### Results for crystals of space group I4/mmm that contain gold: Debye temperature and elastic constant C33

The table below gives the Debye temperature and elastic constant C33 of 9 crystals of space group I4/mmm that contain gold, as calculated with PET-OMAD-S in UPET 0.3.1.

```
crystal,elastic Debye temperature (K),C33 (GPa)
AgAuSn,166,126.24
SrAu2Si2,268,156.48
Hf2Au,205,157.95
CuAuSn,205,161.99
YAu2,223,213.85
InAu2,103,215.60
LuAu2,200,216.17
AuPdSn,196,219.71
Ta8Au,219,232.85
```

The Debye temperature is highest for SrAu2Si2 (268 K) and lowest for InAu2 (103 K). No clear relation between the Debye temperature and the elastic constant C33 can be seen in this table.